For 11 crystals that contain phosphorus, the table gives band gaps. The values come from AM05 calculations that I run in Quantum ESPRESSO. These values use structures that I first relax with PBEsol. No calculation goes into the mean atomic mass. The formula fixes it. AM05 usually gives band gaps smaller than the measured values.

```
crystal     structure  band gap (eV)  mean atomic mass (u)
BPO4              I-4           7.45                  17.6
NbPO5          P4/nmm           3.29                  29.1
CaTi4P6O24        R-3           2.96                  22.9
P3N5             Imm2           2.54                  20.4
Al2AsP            R3m           1.30                  40.0
Ga2AsP          P-4m2           1.05                  61.3
Ga3As2P          Imm2           0.87                  65.0
AlIn3As2P2         Cm           0.55                  72.9
MnP              Pnma           0.00                  43.0
TiOsP           P-62m           0.00                  89.7
TiP         rock salt           0.00                  39.4
```

Crystals with a larger band gap mostly have a lower mean atomic mass, though not without exception. Ga2AsP and TiP go against this: Ga2AsP has the larger band gap (1.05 eV against 0.00 eV), yet its mean atomic mass is higher, 61.3 u against 39.4 u. The crystals that contain oxygen (3 of them) have a mean band gap of 4.57 eV, the others one of 0.79 eV.